# Crystals that contain ruthenium: density of states near the Fermi level and density

For 9 crystals that contain ruthenium, I give the density of states near the Fermi level and density below. These are calculated values, obtained with WC as implemented in Quantum ESPRESSO. The column for mean atomic mass is derived from each formula, not computed.

```
crystal,structure,DOS within 0.2 eV of the Fermi level (states/eV per atom),mean atomic mass (u),density (g/cm³)
RhRu7,P-6m2,0.816,101.3,12.492
RuMoN2,R-3m,0.685,56.3,9.633
TiRuSi2,P4/mmm,0.583,51.3,6.371
HfTaRu4Si4,P4/mmm,0.563,87.6,9.710
RuO2,rutile,0.558,44.4,7.116
ZrRuSi2,P4/mmm,0.534,62.1,6.906
CoRuB2,P2_1/m,0.529,45.4,8.754
ZrRu,CsCl type,0.311,96.1,9.412
ZrRu2Sn,Heusler,0.113,103.0,10.407
```

Of all entries, RhRu7 shows the highest density, 12.492 g/cm³. At the other end is TiRuSi2, with 6.371 g/cm³. Where the density is higher, the mean atomic mass is usually higher too. Compare RuO2 with TiRuSi2: RuO2 has the higher density (7.116 g/cm³ versus 6.371 g/cm³), but a mean atomic mass (44.4 u) that is lower than that of TiRuSi2 (51.3 u). Density follows from mean atomic mass divided by volume per atom. For TiRuSi2 the volume per atom, 13.4 Å³, exceeds that of RuO2, 10.4 Å³, by more than its mass exceeds that of RuO2, so TiRuSi2 ends up the less dense crystal. For RuMoN2 and HfTaRu4Si4, a near match in density (9.633 g/cm³, 9.710 g/cm³) comes with a clear gap in mean atomic mass (56.3 u, 87.6 u). Mean density: 7.662 g/cm³ for the 3 crystals that contain silicon, 9.636 g/cm³ for all others.